The table lists the net spin moment per atom outside the frozen 4f shells, volume per atom and formation energy of 11 crystals that contain manganese, calculated with PBE in VASP.

| crystal | structure | net moment per atom, without frozen 4f (μB) | volume per atom (Å³) | formation energy (eV/atom) |
|---|---|---|---|---|
| Ho3Mn11C4 | Cmmm | 0.00 | 12.2 | -0.07 |
| Tm2MnC4 | Ibam | 0.12 | 12.6 | -0.29 |
| Sm2Mn2Ni15 | R-3m | 0.69 | 12.9 | -0.20 |
| LaTbMn8C2 | Amm2 | 0.00 | 13.6 | 0.02 |
| NdHo2Mn13B2 | C222 | 0.18 | 13.9 | -0.01 |
| La5Ho2Mn4C9 | C2/m | 0.00 | 16.6 | -0.24 |
| Nd3Mn9Si2Sb3 | P-62m | 1.21 | 17.6 | -0.08 |
| Nd2Mn3Ga9 | Cmcm | 0.53 | 17.6 | -0.34 |
| Na2NdMnP2 | C2/c | 0.00 | 23.6 | -0.50 |
| BaNd2MnS5 | I4/mcm | 0.00 | 23.8 | -2.05 |
| CsDyMnSe3 | Cmcm | 0.00 | 31.6 | -1.59 |

Crystals with a higher formation energy mostly have a smaller volume per atom. NdHo2Mn13B2 goes against this tendency. Its formation energy is higher than that of Tm2MnC4 (-0.01 eV/atom against -0.29 eV/atom), yet its volume per atom is larger (13.9 Å³ against 12.6 Å³). The formation energy is highest for LaTbMn8C2 and lowest for BaNd2MnS5, with values of 0.02 eV/atom and -2.05 eV/atom.